# Table of mean nearest-neighbour distance, band gap and electronic permittivity for crystals that contain beryllium

The table below gives the mean nearest-neighbour distance, band gap and electronic permittivity of 17 crystals that contain beryllium, calculated with PBE in Quantum ESPRESSO. The mean atomic mass in the table is not a calculated result. It follows directly from the chemical formula.

| crystal | structure | mean nearest-neighbour distance (Å) | mean atomic mass (u) | band gap (eV) | electronic relative permittivity |
|---|---|---|---|---|---|
| LiBeBi | P6_3/mmc | 2.69 | 75 | 0.8 | 17.75 |
| LiBeSb | P6_3/mmc | 2.62 | 46 | 1.0 | 14.67 |
| NaBeAs | half-Heusler | 2.54 | 36 | 1.6 | 9.97 |
| CaBe2CS | P3m1 | 2.03 | 20 | 1.2 | 7.28 |
| Li2Be2CS | P4mm | 2.08 | 13 | 1.5 | 6.99 |
| ZnBeSe2 | P3m1 | 2.31 | 58 | 2.1 | 6.51 |
| BeSe | zinc blende | 2.24 | 44 | 2.7 | 6.01 |
| BeSe | wurtzite | 2.24 | 44 | 3.3 | 6.01 |
| ZnBeCdS3 | P3m1 | 2.26 | 47 | 1.7 | 5.85 |
| BeSe | P4_2/mnm | 2.22 | 44 | 2.9 | 5.75 |
| Be2SeS | P-4m2 | 2.16 | 32 | 2.5 | 5.65 |
| ZnBeS2 | P-4m2 | 2.19 | 35 | 3.2 | 5.60 |
| BeS | zinc blende | 2.11 | 21 | 3.1 | 5.26 |
| ZnBe3O4 | Amm2 | 1.67 | 20 | 3.6 | 3.34 |
| BeF2 | fluorite | 1.98 | 16 | 6.1 | 2.54 |
| BeF2 | P3_121 | 1.56 | 16 | 8.2 | 1.77 |
| BeF2 | P6_222 | 1.56 | 16 | 8.1 | 1.74 |

If we sort the table by electronic permittivity, LiBeBi comes out on top with 17.75 and BeF2 (P6_222) at the bottom with 1.74. Compare electronic permittivity and band gap and you find that the higher the electronic permittivity, the smaller the band gap, in most but not all cases. A counterexample is BeSe (wurtzite), which has a higher electronic permittivity than Be2SeS (6.01 against 5.65) and still a band gap that is larger (3.3 eV against 2.5 eV). It helps to group the crystals. Those that contain lithium, 3 in all, have a mean electronic permittivity of 13.14, while the others come to 5.23. The band gaps given here come from PBE, which usually gives smaller values than measurements.